Calculated with SCAN in VASP 6.6.1: electron affinity, ionisation energy and band gap of 10 films with (010) faces. Structures come from an earlier relaxation with r2SCAN.

| crystal | crystal structure | film | electron affinity (eV) | ionisation energy (eV) | band gap (eV) |
|---|---|---|---|---|---|
| B3SbAs2(010) | Imm2 | 10.5 Å | 4.674 | 4.9 | 0.214 |
| AlIn2AsP2(010) | Cm | 6.2 Å | 4.637 | 5.5 | 0.864 |
| Sr3As4(010) | Fdd2 | 8.9 Å | 2.524 | 3.4 | 0.874 |
| MgZnO2(010) | Pmc2_1 | 16.8 Å | 3.149 | 5.2 | 2.073 |
| Al2Se3(010) | Cc | 10.0 Å | 3.948 | 6.2 | 2.253 |
| Ta2O5(010) | Cmmm | 6.6 Å | 3.611 | 5.9 | 2.307 |
| V2CdO6(010) | C2/m | 3.6 Å | 4.760 | 7.6 | 2.874 |
| TiO2(010) | Pbca | 9.2 Å | 5.276 | 8.3 | 2.989 |
| NaHO(010) | P2_1/m | 5.1 Å | 1.425 | 4.5 | 3.037 |
| CaH2(010) | Pnma | 5.3 Å | 0.886 | 4.8 | 3.872 |

The table shows a tendency: a higher ionisation energy goes mostly with a larger electron affinity. Against the trend, Ta2O5(010) has a higher ionisation energy than B3SbAs2(010), 5.9 eV against 4.9 eV, and an electron affinity that is smaller, 3.611 eV against 4.674 eV. The electron affinity ranges from 0.886 eV for CaH2(010) to 5.276 eV for TiO2(010).